## The band gaps of crystals of space group C2

None of the numbers in this table were measured. They are the band gaps of 8 crystals of space group C2, computed with rev-vdW-DF2 in Quantum ESPRESSO 7.5. The mean atomic mass was not computed in the calculations but derived from the formula.

```
crystal	band gap (eV)	mean atomic mass (u)
PtSnP2Se6	0.6	84.96
Ti2MoSn2Se10	0.0	81.25
NiRhAs2Se6	0.0	78.53
Ta2I2F11	0.0	54.98
SiGeP2Br2	0.7	53.75
V2Sn3O8	2.0	45.08
ZnGeCl6	2.2	43.84
MgSnP2S6	1.6	39.73
```

If we separate the 3 crystals that contain selenium from the rest, the mean band gap comes to 0.2 eV for that group and 1.3 eV for the others. Crystals with a higher mean atomic mass tend to have a smaller band gap. One exception is PtSnP2Se6. Its mean atomic mass of 84.96 u is higher than the 78.53 u of NiRhAs2Se6, but its band gap, at 0.6 eV, is larger than that of NiRhAs2Se6, at 0.0 eV.